**Maximum shift of a host atom, outward shift of the neighbours and defect formation energy for a set of point defects in crystals that contain nitrogen**

UPET was used to compute the maximum shift of a host atom, outward shift of the neighbours and defect formation energy of 17 point defects in crystals that contain nitrogen with PET-OMat-S. The table collects the results.

| crystal | crystal structure | defect | max. shift of a host atom (Å) | mean outward shift of neighbours (Å) | defect formation energy (eV) |
|---|---|---|---|---|---|
| KLiHfN2 | P-4m2 | Hf vacancy, cell of 29 atoms | 0.768 | 0.407 | 10.2 |
| Al3InAs3N | Cm | Al vacancy (site 1 of 2), cell of 31 atoms | 0.416 | 0.322 | 3.6 |
| Al5GaN6 | R3 | Al vacancy (site 1 of 3), cell of 47 atoms | 0.211 | 0.182 | 9.4 |
| AlIn5N6 | P3m1 | N vacancy (site 6 of 6), cell of 35 atoms | 0.160 | 0.160 | 1.7 |
| Si2GeN4 | I-42d | Si vacancy, cell of 27 atoms | 0.179 | 0.130 | 10.2 |
| ZrHfTiN3 | P3m1 | Ti vacancy, cell of 23 atoms | 0.095 | 0.094 | 2.9 |
| Zr4HfC2N3 | Cm | N vacancy (site 3 of 3), cell of 29 atoms | 0.089 | 0.071 | 3.4 |
| VMo3N4 | P-3m1 | N vacancy (next to 3 Mo and 3 V), cell of 31 atoms | 0.046 | 0.021 | 2.1 |
| TaNb2N3 | P-62m | Nb-on-Ta antisite, cell of 36 atoms | 0.017 | 0.017 | 0.1 |
| Ti2CN | P4/mmm | N-on-C antisite, cell of 32 atoms | 0.029 | 0.015 | −1.7 |
| Nb2N | P-31m | N vacancy (site 2 of 2), cell of 26 atoms | 0.048 | 0.011 | 0.7 |
| GaN | wurtzite | N vacancy, +3.6% biaxial strain in the (0001) plane, cell of 35 atoms | 0.081 | −0.001 | 2.8 |
| YAl2N3 | P-3m1 | N-on-Al antisite, cell of 24 atoms | 0.223 | −0.017 | 8.6 |
| Hf2Nb3WN6 | P3m1 | W-on-Hf antisite (site 1 of 2), cell of 48 atoms | 0.046 | −0.042 | 3.1 |
| ScAlGa2N4 | P3m1 | Al-on-Ga antisite (site 1 of 2), cell of 32 atoms | 0.056 | −0.054 | −1.8 |
| Si3Ge3N8 | C2 | N vacancy (site 1 of 4), cell of 27 atoms | 0.139 | −0.057 | 2.9 |
| Ge3N4 | P6_3/m | N vacancy (site 1 of 2), cell of 27 atoms | 0.069 | −0.065 | 2.2 |

In most cases, the crystal with the larger maximum shift of a host atom also has the higher defect formation energy. The tendency does not hold for the N vacancy in AlIn5N6 and the W-on-Hf antisite in Hf2Nb3WN6. With 0.160 Å against 0.046 Å, the N vacancy in AlIn5N6 has the larger maximum shift of a host atom, but with 1.7 eV against 3.1 eV, its defect formation energy is lower.